### Films with (100) faces: calculated density of states near the Fermi level and work function

This table collects our LDA results for the density of states near the Fermi level and work function of 10 films with (100) faces. We run all calculations in CP2K 2026.2. A relaxation with r2SCAN provides the crystal structures for these calculations.

| crystal | crystal structure | film | DOS within 0.2 eV of the Fermi level (states/eV per atom) | work function (eV) |
|---|---|---|---|---|
| ZrTi2N3(100) | C2/m | 13.0 Å | 0.38 | 2.93 |
| AlCu3(100) | Pmmn | 4.2 Å | 0.43 | 4.91 |
| NiAg2Sn(100) | P4/nmm | 6.3 Å | 0.64 | 4.81 |
| Co2NiSi6(100) | I4/mmm | 5.6 Å | 0.51 | 5.07 |
| CaNiGe(100) | P4/nmm | 12.4 Å | 0.71 | 3.32 |
| MgSc2Ga2(100) | P4/mbm | 7.2 Å | 0.97 | 3.78 |
| YCu2Si2(100) | I4/mmm | 5.9 Å | 0.55 | 4.48 |
| VO2(100) | P4_2/mnm | 4.5 Å | 0.42 | 5.87 |
| Ni4Mo(100) | I4/m | 11.3 Å | 0.97 | 4.96 |
| Ti2Ag2SiGe(100) | Pmn2_1 | 3.8 Å | 0.84 | 4.42 |

The work function of AlCu3(100) is 4.91 eV and that of Ni4Mo(100) is 4.96 eV, almost the same, yet the density of states near the Fermi level differs clearly, 0.43 states/eV per atom against 0.97 states/eV per atom. Sorting by work function leaves the density of states near the Fermi level without a clear pattern.